The following values of the mean nearest-neighbour distance and lattice parameter c refer to 11 crystals of space group Pmc2_1 that contain nickel and were obtained from PBE calculations performed with SIESTA 5.4.2.

```
crystal     mean nearest-neighbour distance (Å)   c (Å)
Ni2SiGe                                   2.331  5.3198
NiIrSi2                                   2.350  5.4499
NiPtSiGe                                  2.374  5.4964
NiIrSiGe                                  2.384  5.5094
NiPdSiGe                                  2.387  5.4988
NiPt3Si4                                  2.400  5.5475
NiPtGe2                                   2.437  5.6216
Ti2NiPtSi2                                2.438  6.2814
Ti2NiPdSi2                                2.439  6.2726
YTiCoNi                                   2.506  6.3307
YHfCoNi                                   2.627  6.5024
```

Among the crystals listed, YHfCoNi has the largest lattice parameter c, at 6.5024 Å, and Ni2SiGe the smallest, at 5.3198 Å. The lattice parameter c and the mean nearest-neighbour distance tend to increase together: where the lattice parameter c is larger, the mean nearest-neighbour distance is mostly larger too. One departure from this pattern concerns NiIrSiGe and NiPdSiGe. The lattice parameter c of NiIrSiGe is larger (5.5094 Å against 5.4988 Å), while its mean nearest-neighbour distance is smaller (2.384 Å against 2.387 Å).